Work function and density of states near the Fermi level for films with (11-20) faces

The table lists 19 films with (11-20) faces with their work function and density of states near the Fermi level. All values were calculated with PBE in CP2K. Before these calculations, all structures were relaxed with PBEsol.

| crystal | crystal structure | film | work function (eV) | DOS within 0.2 eV of the Fermi level (states/eV per atom) |
|---|---|---|---|---|
| PtIr(11-20) | R-3m | 9.6 Å | 5.15 | 1.548 |
| IrRu(11-20) | R-3m | 9.4 Å | 4.71 | 1.189 |
| PtTeSe(11-20) | P3m1 | 9.8 Å | 4.68 | 0.288 |
| MoGeC2(11-20) | P3m1 | 6.4 Å | 4.67 | 0.307 |
| HfTaSi2(11-20) | R-3m | 7.3 Å | 4.52 | 0.518 |
| TiAl3Cu(11-20) | P3m1 | 6.2 Å | 4.29 | 0.769 |
| TiWN2(11-20) | P-6m2 | 7.1 Å | 4.25 | 0.678 |
| VGe2Sb(11-20) | R3m | 5.5 Å | 4.21 | 0.498 |
| CaYAl4Si4(11-20) | – | 8 Å, Y at the surface | 4.11 | 0.464 |
| TaSiC2(11-20) | R3m | 8.0 Å | 4.08 | 0.223 |
| V2SiC(11-20) | R-3m | 4.3 Å | 3.99 | 0.561 |
| TaNbC2(11-20) | P-6m2 | 9.1 Å | 3.94 | 0.549 |
| ZrTaC2(11-20) | R-3m | 4.8 Å | 3.79 | 0.493 |
| HfNbCN(11-20) | P3m1 | 6.2 Å | 3.71 | 0.588 |
| Nb2CN(11-20) | R-3m | 9.4 Å | 3.70 | 0.483 |
| TaNbC(11-20) | P3m1 | 4.7 Å | 3.58 | 0.797 |
| ZrHfCN(11-20) | R3m | 9.7 Å | 3.16 | 0.373 |
| Ti2NO(11-20) | R-3m | 7.5 Å | 3.01 | 0.705 |
| YB2(11-20) | P6/mmm | 8.2 Å | 2.97 | 0.365 |

Knowing the density of states near the Fermi level of a crystal here gives no clear hint about its work function. Among these crystals, the density of states near the Fermi level is highest for PtIr(11-20) (1.548 states/eV per atom). It is lowest for TaSiC2(11-20) (0.223 states/eV per atom).